**Calculated effective hole mass and minimum direct gap for crystals that contain molybdenum**

Each row is one of 6 crystals that contain molybdenum. The effective hole mass and minimum direct gap come from calculations with rev-vdW-DF2. The program was VASP. The structures were relaxed beforehand with PBE+D3(BJ). These results say nothing about whether each crystal can actually be made. Some of them exist only on paper.

| crystal | structure | hole mass (mₑ) | minimum direct gap (eV) |
|---|---|---|---|
| MoSeS | C2/m | 0.830 | 1.331 |
| WMo3S8 | Cm | 0.681 | 1.506 |
| WMo2Se3S3 | Cm | 0.750 | 1.353 |
| W2Mo2SeS7 | Pm | 0.718 | 1.345 |
| WMoTeSe3 | Pmn2_1 | 1.102 | 0.903 |
| WMoSe2S2 | Pm | 0.818 | 1.230 |

On the whole, a crystal with a larger minimum direct gap has a smaller effective hole mass. This is a tendency, not a law. MoSeS and WMoSe2S2 break the pattern. With 1.331 eV against 1.230 eV, MoSeS has the larger minimum direct gap. Its effective hole mass of 0.830 mₑ is larger than the 0.818 mₑ of WMoSe2S2. The largest effective hole mass belongs to WMoTeSe3, with 1.102 mₑ. The smallest effective hole mass belongs to WMo3S8, with 0.681 mₑ.